## Table of density, mean nearest-neighbour distance and formation energy for crystals that contain tungsten

This table gives the density, mean nearest-neighbour distance and formation energy for 9 crystals that contain tungsten. The values come from calculations with SevenNet-l3i5, done in SevenNet. The column with the mean atomic mass is not a computed result. It is derived from the formula.

```
crystal   structure  mean atomic mass (u)  density (g/cm³)  mean nearest-neighbour distance (Å)  formation energy (eV/atom)
AgW2      CdI2 type                158.52             16.0                                2.754                       0.743
WSi       CsCl type                105.96             12.3                                2.650                       0.002
WMoN2          Imm2                 76.95             12.3                                2.179                      -0.237
Co7W         P4/mmm                 74.55             10.8                                2.514                      -0.044
CrW2MoN4         Cm                 71.46             12.1                                2.112                      -0.294
WMoSi4       P2_1/m                 65.36              7.9                                2.603                      -0.439
AlWS4          Cmmm                 56.51              4.8                                2.350                      -0.517
Zn3WN4       Pmn2_1                 54.50              7.2                                1.950                      -0.295
MnWB4        P2_1/m                 47.00              8.9                                1.884                      -0.371
```

The formation energy is highest for AgW2, with 0.743 eV/atom. It is lowest for AlWS4, with -0.517 eV/atom. The density and the formation energy tend to rise together. Where the density is higher, the formation energy is mostly higher too. The tendency fails for WMoN2 and Co7W. Of the two, WMoN2 has the higher density, with 12.3 g/cm³ against 10.8 g/cm³. But the formation energy of WMoN2 is lower: -0.237 eV/atom against -0.044 eV/atom.